**Calculated Poisson's ratio, Debye temperature, bulk modulus and mean nearest-neighbour distance for crystals that contain chromium**

The table below lists Poisson's ratio, Debye temperature, bulk modulus and mean nearest-neighbour distance for 11 crystals that contain chromium. These are calculated values, obtained with rigid-ion Morse using LAMMPS.

| crystal | Poisson's ratio | elastic Debye temperature (K) | bulk modulus (GPa) | mean nearest-neighbour distance (Å) |
|---|---|---|---|---|
| CaMgCr4O8 (F-43m) | 0.38 | 491.9 | 172.5 | 2.030 |
| CaCr4CoO8 (F-43m) | 0.38 | 474.3 | 171.0 | 2.028 |
| MgCr4NiO8 (F-43m) | 0.33 | 600.4 | 188.5 | 1.983 |
| Cr3FeCo2O8 (R-3m) | 0.32 | 574.8 | 179.7 | 1.980 |
| ZnCr4CoO8 (F-43m) | 0.32 | 584.5 | 188.2 | 1.978 |
| CrFe3Co2O8 (R-3m) | 0.32 | 563.6 | 178.9 | 1.972 |
| LiTiCrO4 (Imma) | 0.27 | 678.0 | 144.2 | 1.955 |
| Cr3FeO6 (R3) | 0.29 | 727.4 | 235.5 | 1.933 |
| CrFeO3 (R32) | 0.29 | 719.4 | 233.3 | 1.928 |
| CrFeO3 (R3c) | 0.29 | 720.2 | 233.4 | 1.922 |
| CrFe3O6 (R3) | 0.29 | 712.2 | 231.4 | 1.916 |

At the top end of the mean nearest-neighbour distance column sits CaMgCr4O8 with 2.030 Å. At the bottom end sits CrFe3O6 with 1.916 Å. In most cases, a crystal whose mean nearest-neighbour distance is larger also has a Poisson's ratio that is higher. LiTiCrO4 and CrFeO3 (R3c) are a case where the trend breaks. Although LiTiCrO4 has the larger mean nearest-neighbour distance, at 1.955 Å versus 1.922 Å, its Poisson's ratio is lower, at 0.27 versus 0.29.